**Elastic constant C11, degree of spin polarisation near the Fermi level and maximum atomic spin moment for crystals of two elements**

I ran LDA calculations in the unnamed plane-wave code for 8 crystals of two elements, and the table gives the resulting elastic constant C11, degree of spin polarisation near the Fermi level and maximum atomic spin moment.

| crystal | structure | C11 (GPa) | degree of spin polarisation (%) | max. spin moment of an atom (μB) |
|---|---|---|---|---|
| AlFe7 | I4/mmm | 410 | 23 | 2.2 |
| VPt3 | Cu3Au type | 421 | 73 | 1.3 |
| MnPt | CsCl type | 117 | 35 | 3.7 |
| CrN | rock salt | 653 | 15 | 1.1 |
| CoPt7 | Fm-3m | 393 | 32 | 2.0 |
| FeCo | CsCl type | 320 | 64 | 2.6 |
| FePd | CsCl type | 133 | 85 | 2.9 |
| MnFe | CsCl type | 368 | 52 | 1.6 |

The elastic constant C11 ranges from 117 GPa for MnPt to 653 GPa for CrN. The maximum atomic spin moment and the elastic constant C11 broadly move in opposite directions. Crystals with a larger maximum atomic spin moment mostly have a lower elastic constant C11. An exception is AlFe7: its maximum atomic spin moment (2.2 μB) is larger than that of MnFe (1.6 μB), yet its elastic constant C11 (410 GPa) is higher than that of MnFe (368 GPa).